The entries of the following table give the change in volume per atom and maximum gap near the Fermi level of 15 point defects in crystals that contain selenium, as computed with PBEsol in VASP 6.6.1.

```
crystal,crystal structure,defect,change in volume (%),max. gap near the Fermi level (eV)
BeSe,zinc blende,"As-doped, cell of 54 atoms",0.0,2.17
MgSe,zinc blende,"As-doped, cell of 32 atoms",0.5,1.95
Mg3Te2Se,I-4m2,6.67% Mn,-0.7,1.81
Be2GaCuSe4,I-42m,"Ag-doped, cell of 32 atoms",1.6,1.56
Zn2SeS,I-42m,25% P,0.1,1.45
TaCu3Se3S,R3m,"Sn-doped, cell of 32 atoms",-0.6,1.26
Zn4CdSe5,R3m,"S-doped, cell of 30 atoms",-0.9,0.98
RbAu3Se2,P-3m1,8.33% Sb,0.3,0.81
Mg3Se2S,P-3m1,8.33% Al,-0.1,0.78
ZnCd3Se2S2,Pm,"8.33% In, +1.2% biaxial strain in the (001) plane",0.5,0.59
Zn3Cd5Se4S4,Cm,10% Ga,-0.3,0.50
VAg3Se3S,R3m,"P-doped, cell of 32 atoms",-0.2,0.47
ZnCd3Te3Se,R3m,"As-doped, cell of 32 atoms",-1.7,0.45
Zn5HgSe6,Pm,8.33% Cl,2.1,0.38
ZnCd2Se3,P3m1,"Al-doped, cell of 36 atoms",1.2,0.37
```

Comparing the change in volume per atom with the maximum gap near the Fermi level across the table reveals no clear trend. The two ends of the range in change in volume per atom are marked by Zn5HgSe6 with 8.33% Cl, with 2.1 %, and by As-doped ZnCd3Te3Se, with -1.7 %.